**Table of minimum direct gaps for crystals that contain arsenic**

The table lists the minimum direct gaps of 16 crystals that contain arsenic, calculated with PBE+D3(BJ) in GPAW 26.7.0. The mean atomic mass was not calculated but followed directly from the formula of each crystal.

| crystal | structure | minimum direct gap (eV) | mean atomic mass (u) |
|---|---|---|---|
| Al2AsPO8 | P222 | 3.64 | 23.99 |
| As5P3O12 | P1 | 3.23 | 32.98 |
| Al2AsNO8 | P222 | 2.92 | 22.57 |
| AlAs | zinc blende | 2.01 | 50.95 |
| VAsO5 | Pmn2_1 | 1.76 | 29.41 |
| Al2GaAs2P | Imm2 | 1.73 | 50.75 |
| BaMg2As2 | P-3m1 | 1.52 | 67.16 |
| AuSbAsBr | R3m | 0.91 | 118.39 |
| Ga2AsP | R3m | 0.91 | 61.34 |
| Al3SbAs2 | P3m1 | 0.78 | 58.76 |
| As4P3Cl3 | Pc | 0.73 | 49.90 |
| Al4SbAsP2 | Pm | 0.61 | 45.82 |
| AlIn3As2P2 | Pmm2 | 0.58 | 72.90 |
| AuBiAsI | R3m | 0.43 | 151.94 |
| AlIn2As3 | I-4m2 | 0.34 | 80.23 |
| AlGa2Sb2As | P3m1 | 0.23 | 80.81 |

A tendency was seen for the mean atomic mass to be lower in crystals with a larger minimum direct gap. An exception was BaMg2As2, whose minimum direct gap of 1.52 eV exceeded the 0.61 eV of Al4SbAsP2, while its mean atomic mass of 67.16 u was higher than the 45.82 u of Al4SbAsP2. An additional deviation was observed between AuSbAsBr and AlIn3As2P2. Compared with AlIn3As2P2, AuSbAsBr showed a larger minimum direct gap (0.91 eV against 0.58 eV), while its mean atomic mass was higher (118.39 u against 72.90 u).